## Data set of crystals of space group I-4m2 with minimum optical phonon frequency, elastic constant C13 and mean nearest-neighbour distance

This table lists 10 crystals of space group I-4m2 with their minimum optical phonon frequency, elastic constant C13 and mean nearest-neighbour distance. All values were calculated with PBEsol in VASP.

```
crystal     min. optical phonon at Γ (cm⁻¹)  C13 (GPa)  mean nearest-neighbour distance (Å)
Mg3Te2Se                               45.9       35.0                               2.6902
LaAlS3                                 26.9       35.1                               2.5079
Sc2AgAsSe2                             17.0       52.3                               2.5788
CdHg2S3                                26.2       54.7                               2.5383
Zn2BeSe3                               64.8       54.8                               2.3453
Al4GaAs3P2                             71.2       57.7                               2.4148
Be2CdS3                                85.5       65.3                               2.1834
AlGa2PN2                              114.1      112.3                               2.0170
ZrNiRuSi2                             145.0      136.9                               2.4331
Ti2SiGeO8                             120.4      170.6                               1.7337
```

On the whole, minimum optical phonon frequency follows elastic constant C13: where the elastic constant C13 is higher, the minimum optical phonon frequency tends to be higher. Not every pair follows this. Sc2AgAsSe2 has a higher elastic constant C13 than Mg3Te2Se, 52.3 GPa against 35.0 GPa, yet its minimum optical phonon frequency is lower: 17.0 cm⁻¹ against 45.9 cm⁻¹. Averaged over the 3 crystals that contain selenium, the elastic constant C13 is 47.4 GPa, against 90.4 GPa for the rest.